We look at 12 films with (001) faces that contain oxygen. The table gives their mean nearest-neighbour distance and surface energy. The values were calculated in UPET 0.3.1 with PET-MAD-S 1.6.

| crystal | crystal structure | film | mean nearest-neighbour distance (Å) | surface energy (J/m²) |
|---|---|---|---|---|
| MgTa2O6(001) | P4_2/mnm | 18.4 Å | 1.936 | 2.3 |
| TiSi2O6(001) | C2/c | 5.0 Å | 1.641 | 2.1 |
| Al2O3(001) | C2/m | 16.4 Å | 1.768 | 1.7 |
| HfO2(001) | P2_1/c | 13.2 Å | 2.022 | 1.7 |
| Sc2SnO5(001) | Cmcm | 5.2 Å | 1.949 | 1.6 |
| TaNO(001) | C2/m | 6.4 Å | 1.931 | 1.2 |
| LaNbO4(001) | I4_1/a | 11.7 Å | 1.955 | 0.8 |
| BaWO4(001) | I4_1/a | 9.7 Å | 1.938 | 0.5 |
| BaO2(001) | I4/mmm | 3.5 Å | 1.934 | 0.4 |
| Cs2O(001) | Pnnm | 10.5 Å | 2.833 | 0.3 |
| CrPbO4(001) | P2_1/c | 6.9 Å | 1.768 | 0.3 |
| NaIO4(001) | I4_1/a | 8.8 Å | 1.897 | 0.3 |

MgTa2O6(001) and BaWO4(001) are almost alike in mean nearest-neighbour distance, with 1.936 Å and 1.938 Å. In surface energy they are clearly apart, with 2.3 J/m² and 0.5 J/m². There is no clear connection between the mean nearest-neighbour distance and the surface energy in these data.